For 17 crystals of space group R-3m that contain copper, the maximum zone-centre phonon frequency without LO shift, volume per atom, elastic constant C33 and elastic constant C11 given below were calculated with MACE-MPA-0 in MACE 0.3.16.

| crystal | max. phonon at Γ, no LO shift (cm⁻¹) | volume per atom (Å³) | C33 (GPa) | C11 (GPa) |
|---|---|---|---|---|
| Cu2ICl | 152.88 | 20.34 | 67.5 | 61.39 |
| Mg6CuS7 | 393.34 | 17.51 | 132.1 | 90.77 |
| Ti4FeCuIr2 | 260.81 | 14.59 | 289.8 | 261.77 |
| TiCu | 240.82 | 14.50 | 184.8 | 160.00 |
| Li4AlCu2Ag | 402.96 | 14.27 | 91.5 | 85.89 |
| Ni4CuAuSn2 | 188.24 | 14.10 | 234.0 | 238.48 |
| In2Ni3Cu3 | 205.29 | 13.72 | 236.4 | 208.19 |
| Al2Cu3Rh3 | 265.83 | 13.61 | 245.0 | 241.96 |
| Ni3Cu3Sn2 | 201.37 | 13.60 | 230.3 | 221.13 |
| Cu5Ir | 243.02 | 13.58 | 318.3 | 266.45 |
| Cu7Mo6 | 324.95 | 13.46 | 390.3 | 361.41 |
| Cu3Rh | 233.89 | 12.81 | 261.8 | 258.35 |
| CoCu3 | 238.18 | 11.69 | 247.0 | 246.87 |
| Co2Cu3 | 235.43 | 11.50 | 275.8 | 291.74 |
| ScAl3Cu2O8 | 647.73 | 10.29 | 310.1 | 265.03 |
| Mg3Cu2O5 | 518.57 | 9.71 | 279.6 | 177.12 |
| Al2CuB6 | 626.01 | 8.34 | 336.4 | 341.31 |

Ordered by elastic constant C33, the crystals fall roughly into the same order of elastic constant C11. The trend does not hold for Mg3Cu2O5 relative to Al2Cu3Rh3. The elastic constant C33 is higher for Mg3Cu2O5 (279.6 GPa) than for Al2Cu3Rh3 (245.0 GPa), while the elastic constant C11 is lower for Mg3Cu2O5 (177.12 GPa) than for Al2Cu3Rh3 (241.96 GPa). No crystal in the table exceeds Cu7Mo6 in elastic constant C11, at 361.41 GPa, and none falls below Cu2ICl, at 61.39 GPa.